The table lists the change in volume per atom, substitution energy and distance to the site's neighbours of 7 point defects in crystals that contain arsenic, calculated with PBE in GPAW.

```
crystal    crystal structure                                                                defect  change in volume (%)  substitution energy (eV)  mean distance to neighbours (Å)
InAs             zinc blende                                            Te-doped, cell of 32 atoms                   2.5                      0.32                             2.93
MgCuAs                P4/nmm                                            Pt-doped, cell of 24 atoms                   0.9                     -0.50                             2.78
AlGa5As6                  R3                                            Si-doped, cell of 24 atoms                  -0.2                      1.50                             2.44
Al5Ga3As8               P3m1                                            Sn-doped, cell of 48 atoms                   1.4                      1.30                             2.69
BAs                 wurtzite    Sn-doped, −2% biaxial strain in the (0001) plane, cell of 36 atoms                   0.8                      2.25                             2.20
AlInAs2                  R3m  Ge-doped, −1.2% biaxial strain in the (0001) plane, cell of 28 atoms                   0.2                      0.93                             2.54
GaAs             zinc blende                                            Te-doped, cell of 32 atoms                   2.8                      0.79                             2.74
```

- The distance to the site's neighbours and the substitution energy broadly move in opposite directions across the table.
- Te-doped InAs and Pt-doped MgCuAs depart from this. Te-doped InAs has the larger distance to the site's neighbours (2.93 Å against 2.78 Å), yet its substitution energy is higher (0.32 eV against -0.50 eV).
- Sn-doped BAs shows the highest substitution energy of the set, 2.25 eV, and Pt-doped MgCuAs the lowest, -0.50 eV.

All defects are taken as neutral, and their energies are for atoms exchanged with the pure elements.